Computed density and volume per atom of crystals of three elements

Calculated values (PBE, VASP) of the density and volume per atom are listed for 9 crystals of three elements. The mean atomic mass follows directly from the formula and was not calculated.

```
crystal   structure  density (g/cm³)  volume per atom (Å³)  mean atomic mass (u)
Hg2PBr          R3m              6.7                31.795                 128.0
Cd2SbI         R-3m              6.3                30.995                 118.4
In2NiCu      P4/mmm              8.8                16.511                  88.0
NbW3C4         Imm2             13.3                10.790                  86.6
In3AsP2      C222_1              4.9                27.448                  80.2
NiAs2Se6      P-31m              5.7                22.017                  75.8
PtIrO4      P-42_1m             11.2                11.135                  75.2
ZnCuO2         P3m1              5.5                12.101                  40.2
Si3GeC4       P-43m              3.9                10.902                  25.6
```

- Of all entries, Hg2PBr has the largest volume per atom and NbW3C4 the smallest: 31.795 Å³ and 10.790 Å³.
- Volume per atom and mean atomic mass mostly rise together: a larger volume per atom usually means a higher mean atomic mass.
- ZnCuO2 and NbW3C4 go against this. ZnCuO2 has the larger volume per atom (12.101 Å³ against 10.790 Å³), yet its mean atomic mass is lower: 40.2 u against 86.6 u.
- A further counterexample is In3AsP2 compared with In2NiCu. Its volume per atom is larger (27.448 Å³ against 16.511 Å³), and its mean atomic mass is nevertheless lower (80.2 u against 88.0 u).